**Computed transverse speed of sound and estimated Vickers hardness for a set of crystals that contain nitrogen**

For 15 crystals that contain nitrogen, the transverse speed of sound and estimated Vickers hardness were calculated with PET-OMAD-S, using UPET. The results are gathered in the table below.

| crystal | transverse speed of sound (km/s) | estimated Vickers hardness (GPa) |
|---|---|---|
| B4PN3 (P-43m) | 8.51 | 36.02 |
| B3PN2 (Imm2) | 8.03 | 32.33 |
| GaB2N3 (Imm2) | 6.70 | 33.78 |
| GaBN2 (R3m) | 5.08 | 20.50 |
| Al3Ga3InN7 (Cm) | 4.23 | 14.04 |
| Al2GaP2N (Imm2) | 4.06 | 8.22 |
| Ge2SnN4 (Imma) | 4.06 | 17.09 |
| AlGaPN (P222_1) | 4.03 | 9.59 |
| Al2Ga3BN6 (P3m1) | 3.89 | 11.11 |
| Ga4PN3 (P-43m) | 3.78 | 11.82 |
| AlGa2In2N5 (C222_1) | 3.50 | 11.26 |
| GaIn5N6 (P31m) | 2.90 | 8.69 |
| Al3InAs2N2 (P-4m2) | 2.88 | 5.90 |
| AlIn6BP6N2 (Imm2) | 2.84 | 5.89 |
| Ga4SbP2N (P-4m2) | 2.75 | 5.88 |

The transverse speed of sound of B4PN3, 8.51 km/s, is the highest in the table, while that of Ga4SbP2N, 2.75 km/s, is the lowest. Crystals with a higher estimated Vickers hardness tend to have a higher transverse speed of sound as well. An exception is AlGa2In2N5. Its estimated Vickers hardness (11.26 GPa) is higher than that of Al2GaP2N (8.22 GPa), while its transverse speed of sound (3.50 km/s) is lower than that of Al2GaP2N (4.06 km/s). The 6 crystals that contain boron have a mean transverse speed of sound of 5.84 km/s, while the others average 3.58 km/s.